For 6 crystals of space group I-4m2, the table lists minimum direct gaps. These are calculated values, obtained with LDA in Elk. The crystal structures themselves come from an earlier relaxation with r2SCAN. The mean atomic mass isn't a calculated result, of course: it follows directly from the formula.

| crystal | minimum direct gap (eV) | mean atomic mass (u) |
|---|---|---|
| SiGe2 | 0.43 | 58 |
| Al2InSb3 | 0.55 | 89 |
| Al2GaSb3 | 0.56 | 81 |
| Al2InAs3 | 0.83 | 66 |
| Al2InP3 | 1.66 | 44 |
| Al2GaP3 | 1.70 | 36 |

The minimum direct gap is largest for Al2GaP3, at 1.70 eV, and smallest for SiGe2, at 0.43 eV. On the whole, crystals with a larger minimum direct gap have a lower mean atomic mass, though not without exceptions. The trend breaks down for Al2GaSb3 and SiGe2. Although Al2GaSb3 has the larger minimum direct gap of the two (0.56 eV and 0.43 eV), its mean atomic mass is higher than that of SiGe2 (81 u and 58 u). The minimum direct gap decreases consistently along Al2InP3 1.66 eV, Al2InAs3 0.83 eV, Al2InSb3 0.55 eV, in which one element is exchanged for the one below it in the same group.